The table below holds the gap between filled and empty levels and maximum atomic spin moment of 6 point defects in crystals that contain tin. All values were calculated with revTPSS in VASP. The geometries come from an earlier relaxation with r2SCAN.

```
crystal     crystal structure                            defect  gap between filled and empty levels (eV)  max. spin moment of an atom (μB)
PtSnSe4                  Imma        Fe-doped, cell of 24 atoms                                      0.08                             1.885
MgZnSn4O10               Amm2                             10% N                                      0.68                             0.522
SnSiO4                   P2_1        Ga-doped, cell of 24 atoms                                      0.41                             0.414
Ti2SnPb3O9               P4mm  H interstitial, cell of 31 atoms                                      0.00                             0.235
Mg2SiSnO6                  R3         B-doped, cell of 40 atoms                                      0.00                             0.206
CaSnO3                    R-3                          12.5% Ga                                      0.00                             0.099
```

A larger maximum atomic spin moment mostly goes with a larger gap between filled and empty levels. An exception is Fe-doped PtSnSe4: its maximum atomic spin moment is larger than that of MgZnSn4O10 with 10% N (1.885 μB against 0.522 μB), yet its gap between filled and empty levels is smaller (0.08 eV against 0.68 eV).